Films that contain calcium: density of states near the Fermi level and maximum atomic spin moment

The 7 films that contain calcium in the table below were treated with PBEsol in Quantum ESPRESSO 7.5, and their calculated density of states near the Fermi level and maximum atomic spin moment are listed.

| crystal | crystal structure | film | DOS within 0.2 eV of the Fermi level (states/eV per atom) | max. spin moment of an atom (μB) |
|---|---|---|---|---|
| CaMnSi(100) | P4/nmm | 3.9 Å | 0.903 | 2.84 |
| CaMn2Ge2(100) | I4/mmm | 5.9 Å | 0.686 | 2.81 |
| CaMnZn2(100) | P4/nmm | 6.1 Å | 0.975 | 2.63 |
| CaCoNiAs2(100) | I-4m2 | 8.0 Å | 0.653 | 0.33 |
| Ca3Co6As4P2(101) | – | 11 Å, P at the surface | 0.676 | 0.22 |
| CaCo2As2(101) | – | 11 Å, As at the surface | 0.700 | 0.17 |
| Ca3Co6Sb2As4(101) | – | 11 Å, Sb at the surface | 0.806 | 0.03 |

Of the crystals considered, CaMnZn2(100) has the highest density of states near the Fermi level, at 0.975 states/eV per atom, whereas CaCoNiAs2(100), at 0.653 states/eV per atom, has the lowest. The density of states near the Fermi level gives no useful indication of the maximum atomic spin moment for the crystals listed here. The density of states near the Fermi level of CaMn2Ge2(100) (0.686 states/eV per atom) is close to that of Ca3Co6As4P2(101) (0.676 states/eV per atom), whereas their maximum atomic spin moments differ appreciably (2.81 μB and 0.22 μB). The mean density of states near the Fermi level is 0.855 states/eV per atom for the 3 crystals that contain manganese and 0.709 states/eV per atom for those that do not.